Calculated band gaps for 8 crystals that contain zinc (HSE06@PBE, GPAW 26.7.0). Geometries: taken from a prior relaxation with LDA. Unlike the other columns, the mean atomic mass follows from the formula alone.

```
crystal            mean atomic mass (u)  band gap (eV)
Mg7ZnO8 (Cmmm)                     22.7            5.7
MgZnO2 (Cmmm)                      30.4            3.9
MgZnGe2O6 (R3)                     33.1            5.2
Zn4SeS3 (P3m1)                     54.6            2.9
ZnCdW2O8 (P2)                      56.1            4.7
MgZnSe2 (R3m)                      61.9            2.8
Zn4Si3GeAs8 (P-4)                  63.6            1.5
MgZnCd4SeS5 (Pm)                   64.9            2.4
```

The band gap broadly runs against the mean atomic mass: a higher mean atomic mass usually comes with a smaller band gap. Compare MgZnGe2O6 with MgZnO2: MgZnGe2O6 has the higher mean atomic mass (33.1 u against 30.4 u) but the larger band gap (5.2 eV against 3.9 eV).

Mg7ZnO8 has the largest band gap, at 5.7 eV. Zn4Si3GeAs8 has the smallest, at 1.5 eV. Averaged over the 4 crystals that contain oxygen, the band gap is 4.9 eV. The remaining crystals average 2.4 eV.